# Crystals that contain tungsten and their calculated formation energies

Using VASP 6.6.1 at the PBE level, the formation energies were computed for 10 crystals that contain tungsten, and the table below reports them. While the other values are calculated, the mean atomic mass is simply obtained from the chemical formula.

| crystal | mean atomic mass (u) | formation energy (eV/atom) |
|---|---|---|
| Ti2TaAlW4 (P4/mmm) | 129.9 | 0.09 |
| Ta5NbW6 (Cm) | 175.1 | −0.07 |
| Nb3Co12W (P4/mmm) | 73.1 | −0.15 |
| Mn22WB6 (F-43m) | 50.3 | −0.22 |
| LaWSb3 (Pbcm) | 137.6 | −0.36 |
| AlWN2 (Cm) | 59.7 | −0.50 |
| W2SeO9 (P4/mmm) | 49.2 | −1.38 |
| WTeO6 (P4/mmm) | 50.9 | −1.40 |
| W3SeO12 (Pmmm) | 51.4 | −1.58 |
| TiWO4 (Pmn2_1) | 49.3 | −2.43 |

Among all entries, Ti2TaAlW4 shows the highest formation energy and TiWO4 the lowest formation energy, with values of 0.09 eV/atom and −2.43 eV/atom respectively. Comparing the columns shows that a higher mean atomic mass mostly accompanies a higher formation energy, even if the pattern has exceptions. A counterexample appears with Nb3Co12W and LaWSb3: with −0.15 eV/atom against −0.36 eV/atom, Nb3Co12W has the higher formation energy, and still its mean atomic mass is lower, at 73.1 u compared with 137.6 u. If the crystals that contain oxygen are taken separately, their 4 values of formation energy average −1.70 eV/atom, whereas the others average −0.20 eV/atom.